Computed lattice parameter b and lattice parameter c for crystals of space group Fmm2 that contain silicon

Calculations with rev-vdW-DF2 in CP2K 2026.2 gave the lattice parameter b and lattice parameter c of 7 crystals of space group Fmm2 that contain silicon, which are listed in the table. The mean atomic mass in the table was not a calculated result but followed from the formula.

| crystal | b (Å) | c (Å) | mean atomic mass (u) |
|---|---|---|---|
| NbWMoSi6 | 7.9858 | 13.78 | 60.1 |
| TaNbWSi6 | 8.0919 | 13.87 | 69.6 |
| VWMoSi6 | 7.8635 | 13.57 | 55.5 |
| TiWMoSi6 | 7.9563 | 13.68 | 55.1 |
| Si2SnC | 8.9935 | 9.17 | 46.7 |
| NbVWSi6 | 7.9757 | 13.68 | 55.1 |
| W2MoSi4Ge2 | 8.0270 | 13.88 | 80.1 |

The lattice parameter c and the lattice parameter b showed no evident connection across these crystals. Averaged over the 4 crystals that contain molybdenum, the lattice parameter b was 7.9581 Å, against 8.3537 Å for the rest. The lattice parameter b was largest for Si2SnC, with 8.9935 Å, and smallest for VWMoSi6, with 7.8635 Å.